**Calculated ionisation energy, band gap and electron affinity of films that contain zinc**

For 7 films that contain zinc, ionisation energy, band gap and electron affinity were computed at the LDA level using CP2K 2026.2 and are summarized in the table. Input structures were relaxed with r2SCAN in a separate step.

| crystal | crystal structure | film | ionisation energy (eV) | band gap (eV) | electron affinity (eV) |
|---|---|---|---|---|---|
| CaZn2Sb2(10-11) | P-3m1 | 13.6 Å | 4.1 | 0.25 | 3.8 |
| ZnHg4Te5(11-20) | R3m | 6.8 Å | 5.2 | 1.01 | 4.1 |
| ZnO(110) | zinc blende | 9.7 Å | 6.3 | 1.12 | 5.2 |
| ZnCdHgTe3(010) | Imm2 | 9.0 Å | 5.2 | 1.16 | 4.1 |
| Zn2CdSeS2(100) | I-4m2 | 7.9 Å | 5.9 | 1.71 | 4.2 |
| Zn2Cd2HgS5(11-20) | R3m | 6.0 Å | 6.2 | 1.82 | 4.3 |
| MgZn2Se3(11-20) | P3m1 | 8.1 Å | 5.9 | 2.01 | 3.9 |

A higher ionisation energy is mostly accompanied by a larger electron affinity. For MgZn2Se3(11-20) and ZnHg4Te5(11-20) the trend does not hold: MgZn2Se3(11-20) has the higher ionisation energy (5.9 eV, 5.2 eV for ZnHg4Te5(11-20)), and its electron affinity of 3.9 eV is smaller than the 4.1 eV of ZnHg4Te5(11-20).